**Calculated maximum zone-centre phonon frequency without LO shift and density of states near the Fermi level for crystals of space group P-6m2 that contain ruthenium**

Here we have 11 crystals of space group P-6m2 that contain ruthenium, and for each of them the maximum zone-centre phonon frequency without LO shift and density of states near the Fermi level as calculated with r2SCAN. The calculations were run in the unnamed code.

| crystal | max. phonon at Γ, no LO shift (cm⁻¹) | DOS within 0.2 eV of the Fermi level (states/eV per atom) |
|---|---|---|
| TaRuGe | 273.9 | 0.47 |
| CuRu3 | 280.4 | 0.71 |
| NiRu3 | 274.3 | 0.92 |
| RhRu3 | 264.6 | 0.81 |
| RuMo3N4 | 602.6 | 0.52 |
| ZrNb2RuN4 | 639.5 | 0.46 |
| NbRuN2 | 539.3 | 0.96 |
| VRuGe | 292.4 | 0.69 |
| NbRuGe | 268.2 | 0.47 |
| RuMoGe | 288.2 | 0.35 |
| VRuN2 | 615.2 | 0.72 |

Of all the crystals listed, NbRuN2 has the highest density of states near the Fermi level (0.96 states/eV per atom) and RuMoGe the lowest (0.35 states/eV per atom). The density of states near the Fermi level and the maximum zone-centre phonon frequency without LO shift do not appear to be connected in any evident way here. CuRu3 and VRuN2 have nearly the same density of states near the Fermi level, 0.71 states/eV per atom and 0.72 states/eV per atom, yet their maximum zone-centre phonon frequencies without LO shift differ clearly: 280.4 cm⁻¹ against 615.2 cm⁻¹.